Below are calculated values for 9 crystals of space group Pmm2. The table gives the bulk modulus, volume per atom and minimum optical phonon frequency, computed with PET-OMat-S in UPET 0.3.1.

| crystal | bulk modulus (GPa) | volume per atom (Å³) | min. optical phonon at Γ (cm⁻¹) |
|---|---|---|---|
| Ga4SbAs2P | 57.36 | 24.5 | 57.66 |
| Al3Ga3As2P4 | 73.00 | 21.8 | 60.26 |
| Al6As4PN | 76.82 | 20.4 | 70.98 |
| Cr3Ga2W3 | 202.92 | 14.1 | 97.25 |
| Al4NiCu2Pt | 141.22 | 13.4 | 63.73 |
| Ti2Ni3PdSi2 | 165.87 | 12.9 | 80.48 |
| MnFe2Ni5Pd4 | 137.09 | 12.8 | 84.92 |
| Co2NiRh | 154.16 | 11.8 | 126.47 |
| Fe3Ni5 | 171.86 | 11.1 | 122.57 |

The volume per atom and the minimum optical phonon frequency tend to move in opposite directions. A larger volume per atom usually comes with a lower minimum optical phonon frequency. An exception to the trend: Cr3Ga2W3 has a larger volume per atom than Ti2Ni3PdSi2 (14.1 Å³ against 12.9 Å³), but a higher minimum optical phonon frequency (97.25 cm⁻¹ against 80.48 cm⁻¹). Ga4SbAs2P has the largest volume per atom in the table, 24.5 Å³. Fe3Ni5 has the smallest, 11.1 Å³. Of the crystals in the table, 3 contain phosphorus. They average 22.2 Å³ in volume per atom. The remaining crystals average 12.7 Å³.